### Crystals of space group P-6 that contain silicon: volume per atom and lattice parameter c

Below you will find 12 crystals of space group P-6 that contain silicon. Their volume per atom and lattice parameter c were computed with PBE in CP2K. The mean atomic mass in the table is not a calculated result. It follows directly from the formula.

```
crystal      mean atomic mass (u)  volume per atom (Å³)  c (Å)
Si3Ge3N8                       30                  11.7   3.02
Ni3Ir3Si2Ge                    98                  12.9   3.69
Ti3Co3SiGe2                    55                  13.5   3.76
Ta3Co3SiGe2                    99                  13.9   3.69
Ta3Ni3SiGe2                    99                  14.2   3.75
Pd6Si2Ge                       85                  14.9   3.50
TiPt6Si2                      142                  15.3   3.48
Ta3Ru3SiGe2                   113                  15.4   3.85
Ta3Ir3SiGe2                   144                  15.6   3.86
Ta3Pt3SiGe2                   145                  16.0   3.92
ZnW6SiSe6                     119                  19.8   4.59
CdW6SiSe6                     123                  20.3   4.60
```

The lattice parameter c ranges from 3.02 Å for Si3Ge3N8 up to 4.60 Å for CdW6SiSe6. If you compare pairs of crystals, the one with the larger lattice parameter c mostly also has the larger volume per atom. The tendency does not hold for Ti3Co3SiGe2 and TiPt6Si2. The lattice parameter c of Ti3Co3SiGe2 is 3.76 Å and that of TiPt6Si2 is 3.48 Å, but the volume per atom of Ti3Co3SiGe2 (13.5 Å³) is smaller than that of TiPt6Si2 (15.3 Å³).